For 21 point defects in crystals that contain selenium we computed the maximum gap near the Fermi level and change in volume per atom with PBEsol in VASP, and the results are collected in the table.

| crystal | crystal structure | defect | max. gap near the Fermi level (eV) | change in volume (%) |
|---|---|---|---|---|
| Bi2SeO2 | I4/mmm | P-doped, cell of 25 atoms | 0.20 | 4.5 |
| GaCuSe2 | I-42d | Al-doped, cell of 32 atoms | 0.22 | -0.1 |
| InTlSe2 | I4/mcm | 25% Mg | 0.23 | -0.1 |
| ZnCd7Se8 | P3m1 | Ag-doped, cell of 48 atoms | 0.25 | -0.5 |
| Mg3Pb3SeS5 | P3m1 | Bi-doped, cell of 48 atoms | 0.28 | -0.3 |
| MgHgSe2 | R3m | P-doped, cell of 28 atoms | 0.30 | -1.0 |
| BeCd2HgSe4 | Pmm2 | As-doped, cell of 32 atoms | 0.31 | -0.4 |
| ZnCd4Se5 | I-4m2 | 10% P | 0.48 | -1.5 |
| Cd3SeS2 | P3m1 | Cl-doped, cell of 24 atoms | 0.51 | 2.4 |
| MgCd5TeSe5 | Cm | Zn-doped, cell of 36 atoms | 0.55 | -1.3 |
| Cd6SeS5 | Cm | 10% As | 0.62 | 0.9 |
| VCu3Se4 | P-43m | 6.25% As | 0.67 | 0.0 |
| Zn3SeS2 | Cm | 12.5% Sb | 0.88 | 3.1 |
| Zn5SeS4 | R3m | 25% P | 0.88 | 0.0 |
| Zn2SeS | R3m | In-doped, cell of 28 atoms | 0.95 | 3.1 |
| Al2CdSe4 | I4_1/amd | Ag-doped, cell of 28 atoms | 1.28 | -0.9 |
| Ba3SeS2 | P-6m2 | 16.7% La | 1.33 | -4.4 |
| MgZnSe2 | I-42d | Ag-doped, cell of 32 atoms | 1.52 | -0.2 |
| TaCu3Se3S | R3m | Ti-doped, cell of 32 atoms | 1.55 | -0.5 |
| MgAl2Se2S2 | I4_1md | 25% Cl | 1.56 | 1.8 |
| MgSe | wurtzite | 2.78% S | 2.53 | -0.4 |

P-doped Bi2SeO2 has the largest change in volume per atom in the table, at 4.5 %, and Ba3SeS2 with 16.7% La has the smallest change in volume per atom, at -4.4 %. We looked for a trend between the maximum gap near the Fermi level and the change in volume per atom here and found none worth stating.